**Shear modulus and bulk modulus for crystals of three elements**

Each row is one of 12 crystals of three elements. The columns hold shear modulus and bulk modulus. The values come from SevenNet-0 calculations run in SevenNet 0.13.0.

```
crystal                   shear modulus (GPa)  bulk modulus (GPa)
Cd2TeSe (R3m)                            9.50                35.9
KMnH3 (cubic perovskite)                22.68                38.3
NaHO (Pbcm)                             20.34                38.8
Zn2SO (P-4m2)                           30.85                83.4
Cr2SO9 (Cmmm)                           86.34               117.0
CoPt3Si4 (P2_1/m)                       34.96               168.2
Ta2AsP (Imm2)                           59.54               176.0
Ta4CoNi (P4/mmm)                        20.03               176.2
Al5In3O12 (P1)                          87.10               176.3
MnFeB2 (Pmc2_1)                         88.40               240.5
Co6WMo (P-6m2)                          73.42               269.2
TaVC2 (P4/mmm)                         105.96               328.2
```

The shear modulus ranges from 9.50 GPa for Cd2TeSe to 105.96 GPa for TaVC2. The bulk moduli mostly follow the shear moduli. A crystal with a higher shear modulus usually has a higher bulk modulus. Zn2SO and Ta4CoNi run against this tendency. The shear modulus of Zn2SO is higher, at 30.85 GPa against 20.03 GPa. Yet its bulk modulus is lower, at 83.4 GPa against 176.2 GPa. NaHO and Ta4CoNi are close in shear modulus (20.34 GPa and 20.03 GPa). They are far apart in bulk modulus (38.8 GPa and 176.2 GPa).